Calculations with WC in Elk 10.4.9 provided the minimum direct gaps of 8 crystals of space group P-6m2, which are listed in the table below. The crystal structures used in these calculations had previously been relaxed with PBEsol. The column with the mean atomic mass is derived from the formula and not from any calculation.

| crystal | minimum direct gap (eV) | mean atomic mass (u) |
|---|---|---|
| MgZnO2 | 1.94 | 30.4 |
| KZnP | 0.93 | 45.2 |
| BaLiP | 0.60 | 58.4 |
| KZnAs | 0.38 | 59.8 |
| KSr2AsCl2 | 0.60 | 60.0 |
| BaLiAs | 0.52 | 73.1 |
| KSr2AsBr2 | 0.60 | 74.8 |
| KSr2AsI2 | 0.99 | 90.5 |

The minimum direct gap ranges from 0.38 eV for KZnAs to 1.94 eV for MgZnO2. Here the minimum direct gap varies without clear regard to the mean atomic mass. A mean minimum direct gap of 0.62 eV is found for the 5 crystals that contain arsenic, compared with 1.16 eV for the rest. Calculations of this kind do not show whether all of these crystals can be made, and some of them exist only on paper.